## Calculated density and mean nearest-neighbour distance of crystals that contain germanium

We calculated the density and mean nearest-neighbour distance of 12 crystals that contain germanium with PBEsol, using GPAW, and collected the results in this table. No calculation is needed for the mean atomic mass, since the formula fixes it.

\begin{tabular}{lrrr}
\hline
crystal & density (g/cm³) & mean nearest-neighbour distance (Å) & mean atomic mass (u) \\
\hline
Ba2HfGeO6 (P4/mmm) & 7.76 & 2.139 & 62 \\
TiVGe2 (Immm) & 6.85 & 2.549 & 61 \\
Ge4Te3S (Pm-3m) & 6.07 & 2.889 & 88 \\
Ge2Sn3 (Cm) & 5.58 & 2.627 & 100 \\
Sc2GeTe2Se2 (I-4m2) & 5.36 & 2.768 & 82 \\
Si4Ge4Sn3Pb (Cm) & 5.20 & 2.474 & 81 \\
SiGeSn (Imm2) & 4.81 & 2.478 & 73 \\
Zr2Si4Ge3C3 (P3m1) & 4.36 & 2.138 & 46 \\
Si5Ge4C (Imm2) & 3.94 & 2.207 & 44 \\
Si6Ge5C (P3m1) & 3.85 & 2.275 & 45 \\
Si5Ge (Pmma) & 2.87 & 2.361 & 36 \\
SiGe3O8 (P3m1) & 2.54 & 1.685 & 31 \\
\hline
\end{tabular}

In most cases, the crystals with a larger mean nearest-neighbour distance also show a higher mean atomic mass. Si5Ge doesn't follow this tendency: its mean nearest-neighbour distance is larger than that of Ba2HfGeO6 (2.361 Å against 2.139 Å), yet its mean atomic mass is lower (36 u against 62 u).